# Shear modulus, Poisson's ratio and elastic constant C33 in a set of crystals that contain zirconium

Here we have calculated the shear modulus, Poisson's ratio and elastic constant C33 for 12 crystals that contain zirconium, using PBE as the method and the unnamed code as the program, and collected the results in a table. One column needs no calculation at all: the mean atomic mass comes straight from the formula of each crystal. Calculations like these cannot tell us whether every one of these crystals can actually be made, and some of them exist only on paper.

\begin{tabular}{lrrrr}
\hline
crystal & mean atomic mass (u) & shear modulus (GPa) & Poisson's ratio & C33 (GPa) \\
\hline
Zr3NbB8 (P6/mmm) & 37.8 & 221.8 & 0.158 & 415.9 \\
ZrGeTe (P4/nmm) & 97.2 & 31.0 & 0.185 & 19.3 \\
Zr3Ta2C5 (R-3m) & 69.6 & 191.0 & 0.206 & 490.7 \\
ZrSnTe (P4/nmm) & 112.5 & 53.4 & 0.235 & 163.9 \\
Ba2ZrSnO6 (P4/mmm) & 58.1 & 89.8 & 0.240 & 274.6 \\
ZrSn3S8 (R-3m) & 58.7 & 22.6 & 0.243 & 74.8 \\
ZrHf5N6 (P-62m) & 89.0 & 158.1 & 0.244 & 534.3 \\
ZrHfCrN3 (I4mm) & 60.6 & 139.0 & 0.245 & 438.4 \\
Zr3Ge3N8 (R-3m) & 43.1 & 99.0 & 0.277 & 363.6 \\
ZrAs2S6 (P4\_2/m) & 48.2 & 6.7 & 0.287 & 67.5 \\
ZrTiPb2O6 (I4mm) & 64.9 & 23.0 & 0.288 & 27.1 \\
NaLaZr2O6 (P4/mmm) & 44.0 & 75.0 & 0.294 & 314.1 \\
\hline
\end{tabular}

Reading down the column, we find that the elastic constant C33 is highest for ZrHf5N6, at 534.3 GPa, and lowest for ZrGeTe, at 19.3 GPa. There is a clear trend between the elastic constant C33 and the shear modulus. On the whole, the crystals with a higher elastic constant C33 also show a higher shear modulus. Not every pair follows the trend, however. ZrSn3S8 has a higher elastic constant C33 than ZrGeTe, with 74.8 GPa compared with 19.3 GPa, but its shear modulus of 22.6 GPa is lower than the 31.0 GPa of ZrGeTe. It can also help to split the table into groups. The 3 crystals that contain nitrogen have a mean elastic constant C33 of 445.4 GPa, while the rest have a mean of 205.3 GPa.